Computed volume per atom and density of some crystals that contain cobalt

Here we compare 6 crystals that contain cobalt by their volume per atom and density. The values are not measured but calculated, with PBE+rVV10L in VASP 6.6.1.

| crystal | structure | volume per atom (Å³) | density (g/cm³) |
|---|---|---|---|
| CoSi2 | fluorite | 12.75 | 4.998 |
| FeCo | CsCl type | 11.35 | 8.394 |
| Al3CoNi2 | P4/mmm | 11.85 | 6.006 |
| CoSi | Pnma | 11.56 | 6.252 |
| Co4Si3Ge | R3 | 11.19 | 7.283 |
| Li2MnCoP2 | P-4m2 | 13.32 | 3.943 |

Of all the crystals listed, FeCo has the highest density (8.394 g/cm³) and Li2MnCoP2 the lowest (3.943 g/cm³). As a rule, though not always, the crystals whose volume per atom is larger are those whose density is lower. Not every pair fits, however. For FeCo and Co4Si3Ge the volume per atom is 11.35 Å³ and 11.19 Å³, and the density is 8.394 g/cm³ and 7.283 g/cm³, so the larger volume per atom here goes with the higher density. Although the atoms of FeCo take up more room than those of Co4Si3Ge, FeCo has the higher density. The reason is its larger mean atomic mass, 57.4 u compared with 49.1 u, since density equals mean atomic mass over volume per atom.